## Table of defect formation energy and outward shift of the neighbours for oxygen vacancies

Below are the defect formation energy and outward shift of the neighbours for 12 oxygen vacancies. All values come from SevenNet-l3i5 calculations that I ran in SevenNet.

| crystal | crystal structure | defect | defect formation energy (eV) | mean outward shift of neighbours (Å) |
|---|---|---|---|---|
| YTaSi2O8 | I-4m2 | O vacancy (site 1 of 2), cell of 35 atoms | 5.3 | -0.261 |
| SiO2 | C2 | O vacancy (site 4 of 5), cell of 23 atoms | 5.8 | -0.254 |
| MgZn4Cd3O8 | P3m1 | O vacancy (next to 3 Cd and 1 Zn), cell of 31 atoms | 2.4 | -0.250 |
| Hf3NbO8 | Pmm2 | O vacancy (site 4 of 6), cell of 23 atoms | 4.5 | -0.238 |
| ZnO | zinc blende | O vacancy, cell of 31 atoms | 1.1 | -0.205 |
| MgZnO2 | P3m1 | O vacancy (next to 1 Mg and 3 Zn), cell of 31 atoms | 4.7 | -0.129 |
| NaCuO | I4/mmm | O vacancy, cell of 35 atoms | 4.1 | -0.108 |
| Mg3ZnO4 | Pm-3m | O vacancy (next to 4 Mg and 2 Zn), cell of 31 atoms | 5.4 | -0.051 |
| Li6SbAsO8 | P2 | O vacancy (next to 1 As), cell of 31 atoms | 3.2 | -0.051 |
| In2O3 | Pbcn | O vacancy (site 1 of 2), cell of 39 atoms | 3.9 | 0.000 |
| MgGeO3 | R-3 | O vacancy, cell of 39 atoms | 5.0 | 0.006 |
| TaNbO5 | Pm | O vacancy (site 3 of 5), cell of 27 atoms | 5.1 | 0.138 |

Of all entries, the O vacancy in TaNbO5 shows the largest outward shift of the neighbours (0.138 Å), while the O vacancy in YTaSi2O8 shows the smallest outward shift of the neighbours (-0.261 Å). There is no consistent pattern linking outward shift of the neighbours to defect formation energy among these entries. A close match in outward shift of the neighbours does not mean a close match in defect formation energy. The O vacancy in SiO2 (-0.254 Å) and the O vacancy in MgZn4Cd3O8 (-0.250 Å) show this, with defect formation energies of 5.8 eV and 2.4 eV. Defect energies are given for neutral defects, with atoms exchanged with the pure elements.